Below are the minimum direct gap and ionisation energy of 13 films that contain aluminium. Each value was computed with LAK in VASP 6.6.1. The structures used here come from an earlier relaxation with PBE.

| crystal | crystal structure | film | minimum direct gap (eV) | ionisation energy (eV) |
|---|---|---|---|---|
| Al2SbAs(11-20) | R3m | 12.7 Å | 1.70 | 5.2 |
| AlB2N3(100) | Imm2 | 8.2 Å | 3.17 | 5.9 |
| Al2O3(0001) | R-3c | 8.7 Å | 5.46 | 7.0 |
| AlGaO3(100) | C2/m | 5.9 Å | 3.73 | 7.2 |
| GaAlP2(11-20) | P3m1 | 5.8 Å | 1.74 | 6.1 |
| Al2Ga3N5(110) | – | 8 Å, Al at the surface | 2.40 | 5.6 |
| InAlN2(100) | Pna2_1 | 14.4 Å | 1.55 | 5.4 |
| LiAlO2(001) | P4_12_12 | 4.7 Å | 4.00 | 6.4 |
| AlSb(110) | zinc blende | 17.6 Å | 1.73 | 5.0 |
| Al5B5Sb2As8(11-20) | – | 9 Å, Sb at the surface | 1.13 | 4.9 |
| TaAlO4(110) | C2/m | 3.6 Å | 4.73 | 7.7 |
| AlPO4(001) | P2_1 | 13.5 Å | 4.97 | 8.3 |
| AlInAs2(11-20) | R3m | 8.4 Å | 1.78 | 5.5 |

As a rule, a higher ionisation energy goes with a larger minimum direct gap, though not in every case. GaAlP2(11-20) and Al2Ga3N5(110) run against this tendency. Although the ionisation energy of GaAlP2(11-20) is higher, 6.1 eV as against 5.6 eV, its minimum direct gap (1.74 eV) is smaller than that of Al2Ga3N5(110) (2.40 eV). No crystal in the table exceeds the minimum direct gap of Al2O3(0001), which is 5.46 eV, and none falls below that of Al5B5Sb2As8(11-20), which is 1.13 eV. Among the 5 crystals that contain oxygen, the minimum direct gap averages 4.58 eV, and among the others it averages 1.90 eV.